## Table of bulk modulus, shear modulus, formation energy and Poisson's ratio for crystals that contain mercury

The table lists the bulk modulus, shear modulus, formation energy and Poisson's ratio of 14 crystals that contain mercury. All values were calculated with PET-MAD-S 1.6 in UPET.

```
crystal              bulk modulus (GPa)  shear modulus (GPa)  formation energy (eV/atom)  Poisson's ratio
Mg3Hg2Se5 (I-4m2)                 47.00                16.08                       -0.98            0.346
MgCdHgSe3 (P3m1)                  47.62                15.39                       -0.83            0.354
MgHgTeSe (Pmm2)                   41.85                10.95                       -0.73            0.380
ZnCdHgS3 (P3m1)                   60.87                18.04                       -0.66            0.364
Mg2ZnCd2Hg3Te8 (Cm)               39.19                13.58                       -0.57            0.345
Zn3HgTe2Se2 (Cm)                  49.21                20.96                       -0.56            0.314
Cd5HgTe3S3 (P3m1)                 45.05                12.06                       -0.56            0.377
Zn3HgTe2Se2 (P3m1)                48.83                21.37                       -0.55            0.309
Zn3HgTe3Se (Cm)                   46.81                21.05                       -0.52            0.304
Li2HgSn (F-43m)                   41.67                10.98                       -0.35            0.379
NaHgP (P6_3mc)                    29.50                13.85                       -0.24            0.297
Cu2HgPbTe4 (I-42m)                43.70                11.24                       -0.16            0.382
BeHgSn2As4 (I-4)                  60.02                31.53                       -0.14            0.276
HgSnBi2 (R3m)                     37.26                 8.64                        0.12            0.392
```

Crystals with a higher shear modulus mostly have a lower Poisson's ratio. Compare ZnCdHgS3 and Mg2ZnCd2Hg3Te8. ZnCdHgS3 has a higher shear modulus, 18.04 GPa against 13.58 GPa. Yet its Poisson's ratio is higher, 0.364 against 0.345. The largest value of the Poisson's ratio is 0.392, for HgSnBi2. The smallest is 0.276, for BeHgSn2As4.